The values in the table are not measured but calculated: band gaps for 10 crystals that contain gallium, obtained with WC in FLEUR. The crystal structures used here had been relaxed beforehand with PBEsol. The mean atomic mass in the table is simply derived from the formula of each crystal.

| crystal | structure | band gap (eV) | mean atomic mass (u) |
|---|---|---|---|
| Nb2GaRh | Pmmm | 0.00 | 89.61 |
| GaBSbAs | Immm | 0.00 | 69.30 |
| ZnGaNi2 | P4/mmm | 0.00 | 63.12 |
| AlGaBP3 | P3m1 | 0.79 | 33.41 |
| Nb4AlGa3 | Pmmm | 0.00 | 75.97 |
| AlGaSbAs | I2_12_12_1 | 0.64 | 73.35 |
| Al2GaN3 | P3m1 | 2.94 | 27.62 |
| La2AlGaO6 | P4/mmm | 3.39 | 47.05 |
| SrLaGaO4 | I4mm | 3.25 | 51.46 |
| GaAlSb2 | R3m | 0.25 | 85.06 |

If we order the crystals by band gap, the mean atomic mass mostly falls along the list. Check GaAlSb2 and GaBSbAs for yourself. GaAlSb2 has the larger band gap (0.25 eV, against 0.00 eV for GaBSbAs), yet its mean atomic mass (85.06 u) is higher than that of GaBSbAs (69.30 u). The trend also fails for AlGaSbAs and ZnGaNi2: AlGaSbAs has the larger band gap of the two (0.64 eV against 0.00 eV), but its mean atomic mass is higher, 73.35 u compared with 63.12 u for ZnGaNi2.